### The elastic constant C12 and Fermi velocity of crystals of the CsCl type

For 6 crystals of the CsCl type, the elastic constant C12 and Fermi velocity come from calculations with vdW-DF-cx in SIESTA. The table collects them.

```
crystal  C12 (GPa)  mean Fermi velocity (×10⁵ m/s)
VFe         217.32                             2.8
FeRh        173.02                             3.0
AlCo        131.76                             3.0
MnCo        164.09                             3.1
VMn         142.48                             5.1
LuAu        100.00                             7.2
```

At the top of the range in elastic constant C12 is VFe, with 217.32 GPa. At the bottom is LuAu, with 100.00 GPa. As a tendency, the elastic constant C12 is lower in crystals whose Fermi velocity is higher. MnCo and AlCo go against this. MnCo has a higher Fermi velocity (3.1 ×10⁵ m/s against 3.0 ×10⁵ m/s), yet its elastic constant C12 is higher (164.09 GPa against 131.76 GPa).